## Table of density of states near the Fermi level and work function for films with (100) faces

This report covers 9 films with (100) faces. For each of them I calculated the density of states near the Fermi level and work function with PW91 in VASP, and the table gives the values. Before these calculations, the structures had been relaxed with PBE.

```
crystal	crystal structure	film	DOS within 0.2 eV of the Fermi level (states/eV per atom)	work function (eV)
TiSiGe(100)	Fdd2	4.9 Å	0.514	4.7
CaBe2Ge2(100)	P4/nmm	4.0 Å	0.498	3.8
Ti2SiGe3(100)	C2	6.5 Å	0.683	4.3
RuWO4(100)	Cmmm	3.4 Å	1.028	6.0
Co2SeC(100)	Pmn2_1	4.2 Å	1.036	5.0
TiMo5(100)	P2/m	11.0 Å	0.925	3.9
Ga2GeSn(100)	–	11 Å, Ge at the surface	0.489	4.2
Li5Al9Pb6(100)	–	10 Å, Pb at the surface	0.393	3.8
CaNi2As2(100)	I4/mmm	8.2 Å	0.602	4.1
```

As far as I can see, the density of states near the Fermi level tends to follow the work function: where the work function is larger, the density of states near the Fermi level is usually higher too. The trend does not hold for TiSiGe(100) and TiMo5(100). Although the work function of TiSiGe(100) is larger (4.7 eV compared with 3.9 eV), its density of states near the Fermi level of 0.514 states/eV per atom is lower than the 0.925 states/eV per atom of TiMo5(100).